### Formation energy, elastic constant C13, maximum zone-centre phonon frequency without LO shift and elastic constant C33 of crystals of three elements: calculated values

In the table that follows, 8 crystals of three elements are listed together with their formation energy, elastic constant C13, maximum zone-centre phonon frequency without LO shift and elastic constant C33. These values were not measured but calculated, with PET-OMAD-S in UPET 0.3.1.

\begin{tabular}{lrrrrr}
\hline
crystal & structure & formation energy (eV/atom) & C13 (GPa) & max. phonon at Γ, no LO shift (cm⁻¹) & C33 (GPa) \\
\hline
Ge6SnPb5 & P-4m2 & 0.23 & 35.67 & 206 & 53.3 \\
RbLaCl4 & R-3m & -2.06 & 27.03 & 215 & 37.5 \\
BaMgAl3 & I-4m2 & -0.17 & 30.94 & 319 & 82.3 \\
LiAlTe2 & I-42d & -0.66 & 26.47 & 337 & 38.7 \\
Ti2Al5W & P4/mmm & -0.26 & 84.75 & 339 & 177.4 \\
Hf3MoN4 & P-6m2 & -1.49 & 181.86 & 618 & 446.2 \\
Ga3BiN2 & I-4m2 & -0.16 & 59.43 & 636 & 162.7 \\
ScBN2 & P3m1 & -0.84 & 147.63 & 1041 & 366.6 \\
\hline
\end{tabular}

Across these crystals, the formation energy did not follow the maximum zone-centre phonon frequency without LO shift in any recognisable way.